## Crystals of space group P-6m2 that contain selenium and their volume per atom and band gap

Here we look at 9 crystals of space group P-6m2 that contain selenium. For each one, LDA calculations in VASP gave the volume per atom and band gap shown in the table.

```
crystal	volume per atom (Å³)	band gap (eV)
ReSeS	17.46	0.00
NaTaSeS	18.07	0.51
WTeSe	21.81	0.76
NbSeS	19.72	0.00
TaPbSe2	23.21	0.00
WMoSe2S2	18.31	0.78
NaVSeS	16.68	0.23
Y4As2Se3	26.03	0.00
NaNbSeS	18.14	0.54
```

Not every group series is steady: NaVSeS 0.23 eV, NaNbSeS 0.54 eV, NaTaSeS 0.51 eV. Here the band gap neither rises nor falls all the way. Compare the band gap and volume per atom columns: no clear pattern links them.